Using SevenNet with SevenNet-l3i5+D3(BJ), we calculated the interlayer binding energy, layer spacing and mean nearest-neighbour distance of 6 sheets that contain selenium, and the results are collected in the table.

| crystal | form | binding energy of the two layers (J/m²) | layer spacing (Å) | mean nearest-neighbour distance (Å) |
|---|---|---|---|---|
| Ga2SeS | turned 180°, Se over Ga | 0.29 | 7.83 | 2.412 |
| Bi2Se3 | turned 180°, Se over Bi | 0.35 | 9.75 | 2.901 |
| GeSeS | parallel, Se over Se | 0.35 | 5.68 | 2.476 |
| MoSe2 | turned 180°, Se over Se | 0.43 | 6.71 | 2.531 |
| Sb2Te2Se | parallel, Se over a deeper Te | 0.44 | 9.66 | 2.953 |
| HfSe2 | turned 180°, Se over a deeper Se | 0.38 | 6.22 | 2.671 |

Sb2Te2Se has the highest interlayer binding energy in the table, at 0.44 J/m², and Ga2SeS the lowest, at 0.29 J/m². Crystals with a larger mean nearest-neighbour distance mostly have a higher interlayer binding energy as well, though not without exceptions. For Bi2Se3 (mean nearest-neighbour distance 2.901 Å, interlayer binding energy 0.35 J/m²) and MoSe2 (mean nearest-neighbour distance 2.531 Å, interlayer binding energy 0.43 J/m²), the tendency fails: the larger mean nearest-neighbour distance belongs to Bi2Se3, yet its interlayer binding energy is lower.